This table collects calculated density, lattice parameter c and band gap for 7 crystals of space group P-42m. All values come from WC calculations carried out in SIESTA.

| crystal | density (g/cm³) | c (Å) | band gap (eV) |
|---|---|---|---|
| Al4SbAs2P | 3.5 | 5.774 | 0.6 |
| Al4Sb2AsP | 3.7 | 5.904 | 0.6 |
| Zr2HfTiS8 | 4.7 | 6.101 | 0.5 |
| Zn2CdP2 | 5.3 | 5.869 | 0.0 |
| Zr2HfTiSe8 | 6.3 | 6.407 | 0.2 |
| Zr2HfTiO8 | 6.9 | 5.047 | 3.4 |
| ZrHf2TiO8 | 8.1 | 5.051 | 3.4 |

In the series Zr2HfTiO8 3.4 eV, Zr2HfTiS8 0.5 eV, Zr2HfTiSe8 0.2 eV, only one element changes, moving down a group, and the band gap falls at each step. There is a general tendency for the lattice parameter c to be smaller in crystals with a larger band gap.

Compared with Zn2CdP2, Zr2HfTiS8 has the larger band gap (0.5 eV against 0.0 eV) and yet the larger lattice parameter c (6.101 Å against 5.869 Å). A mean band gap of 1.9 eV is found for the 4 crystals that contain zirconium, and one of 0.4 eV for the remainder.